### Formation energy and density of states near the Fermi level across crystals of space group F222 that contain silicon

Table entries give the formation energy and density of states near the Fermi level for 7 crystals of space group F222 that contain silicon. These values come from LDA calculations carried out in SIESTA 5.4.2. The mean atomic mass is not a calculated result. It follows directly from the chemical formula.

```json
[
  {"crystal": "HfWSi4", "mean atomic mass (u)": 79.1, "formation energy (eV/atom)": -0.4788, "DOS within 0.2 eV of the Fermi level (states/eV per atom)": 0.3},
  {"crystal": "TiNbSi4", "mean atomic mass (u)": 42.2, "formation energy (eV/atom)": -0.6811, "DOS within 0.2 eV of the Fermi level (states/eV per atom)": 0.3},
  {"crystal": "ZrWSi4", "mean atomic mass (u)": 64.6, "formation energy (eV/atom)": -0.4938, "DOS within 0.2 eV of the Fermi level (states/eV per atom)": 0.3},
  {"crystal": "TiTaSi4", "mean atomic mass (u)": 56.9, "formation energy (eV/atom)": -0.6446, "DOS within 0.2 eV of the Fermi level (states/eV per atom)": 0.2},
  {"crystal": "VWSi4", "mean atomic mass (u)": 57.9, "formation energy (eV/atom)": -0.4556, "DOS within 0.2 eV of the Fermi level (states/eV per atom)": 0.5},
  {"crystal": "TiMoSi4", "mean atomic mass (u)": 42.7, "formation energy (eV/atom)": -0.6315, "DOS within 0.2 eV of the Fermi level (states/eV per atom)": 0.4},
  {"crystal": "TiWSi4", "mean atomic mass (u)": 57.3, "formation energy (eV/atom)": -0.5520, "DOS within 0.2 eV of the Fermi level (states/eV per atom)": 0.3}
]
```

A higher mean atomic mass usually goes together with a higher formation energy in this table. The tendency does not hold for HfWSi4 and VWSi4: HfWSi4 has the higher mean atomic mass, 79.1 u against 57.9 u, but a lower formation energy, −0.4788 eV/atom against −0.4556 eV/atom. In the sequence TiWSi4 −0.5520 eV/atom, ZrWSi4 −0.4938 eV/atom, HfWSi4 −0.4788 eV/atom, each replacement down the group raises the formation energy.